The following table gives the minimum direct gap, mean nearest-neighbour distance and density for 10 crystals that contain phosphorus. Every entry is the result of an optB88-vdW calculation performed with SIESTA 5.4.2.

```json
[
  {"crystal": "La2CdP2Te", "structure": "P-6m2", "minimum direct gap (eV)": 1.5, "mean nearest-neighbour distance (Å)": 2.7429, "density (g/cm³)": 4.6},
  {"crystal": "BPO4", "structure": "P3_121", "minimum direct gap (eV)": 7.3, "mean nearest-neighbour distance (Å)": 1.4905, "density (g/cm³)": 3.1},
  {"crystal": "GaInP2", "structure": "P3m1", "minimum direct gap (eV)": 0.3, "mean nearest-neighbour distance (Å)": 2.4545, "density (g/cm³)": 4.3},
  {"crystal": "Ni2P2Se3S3", "structure": "R3", "minimum direct gap (eV)": 0.5, "mean nearest-neighbour distance (Å)": 2.2345, "density (g/cm³)": 4.2},
  {"crystal": "KPH2SO3", "structure": "Cm", "minimum direct gap (eV)": 4.7, "mean nearest-neighbour distance (Å)": 1.5022, "density (g/cm³)": 2.3},
  {"crystal": "InP", "structure": "zinc blende", "minimum direct gap (eV)": 0.4, "mean nearest-neighbour distance (Å)": 2.5936, "density (g/cm³)": 4.5},
  {"crystal": "NaPO3", "structure": "R3m", "minimum direct gap (eV)": 2.9, "mean nearest-neighbour distance (Å)": 1.6787, "density (g/cm³)": 2.5},
  {"crystal": "La2ZnP2Te", "structure": "P-6m2", "minimum direct gap (eV)": 1.5, "mean nearest-neighbour distance (Å)": 2.6484, "density (g/cm³)": 4.4},
  {"crystal": "CdGeP2", "structure": "I-42d", "minimum direct gap (eV)": 0.4, "mean nearest-neighbour distance (Å)": 2.4419, "density (g/cm³)": 4.3},
  {"crystal": "InBSbP", "structure": "R3m", "minimum direct gap (eV)": 0.6, "mean nearest-neighbour distance (Å)": 2.2266, "density (g/cm³)": 5.1}
]
```

The largest mean nearest-neighbour distance in the table belongs to La2CdP2Te and the smallest to BPO4. On the whole, crystals with a larger mean nearest-neighbour distance also have a higher density, although the rule is not without exceptions. Consider GaInP2 and InBSbP. The mean nearest-neighbour distance is 2.4545 Å for GaInP2 and 2.2266 Å for InBSbP, so GaInP2 has the larger mean nearest-neighbour distance. Its density, however, is lower: 4.3 g/cm³, as against 5.1 g/cm³.